Computed work function and density of states near the Fermi level of films with (111) faces

The work function and density of states near the Fermi level shown here were obtained from rVV10 calculations in VASP for 9 films with (111) faces. The atomic positions and cell shapes came from an earlier relaxation with PBEsol.

```
crystal         crystal structure                     film  work function (eV)  DOS within 0.2 eV of the Fermi level (states/eV per atom)
TiPt3(111)                      –   9 Å, Pt at the surface                5.44                                                       0.51
Cr6Co(111)                      –  11 Å, Co at the surface                4.76                                                       0.88
Cr(111)                         –  11 Å, Cr at the surface                4.42                                                       1.03
Fe3Ni(111)             Cu3Au type                    8.0 Å                5.26                                                       1.36
Ti2Pt3Ir3(111)                  –   9 Å, Ir at the surface                5.43                                                       0.82
MnCr6(111)                      –  11 Å, Mn at the surface                4.62                                                       0.85
Ti2Ni3Pt3(111)                  –   9 Å, Ni at the surface                4.89                                                       0.66
Ti2Pd3Pt3(111)                  –   9 Å, Pd at the surface                5.26                                                       0.66
W(111)                        bcc                   22.8 Å                4.48                                                       0.43
```

Across the table, the density of states near the Fermi level did not follow the work function in any clear way. The 4 crystals that contain titanium had a mean density of states near the Fermi level of 0.66 states/eV per atom, while the mean for the remaining crystals was 0.91 states/eV per atom.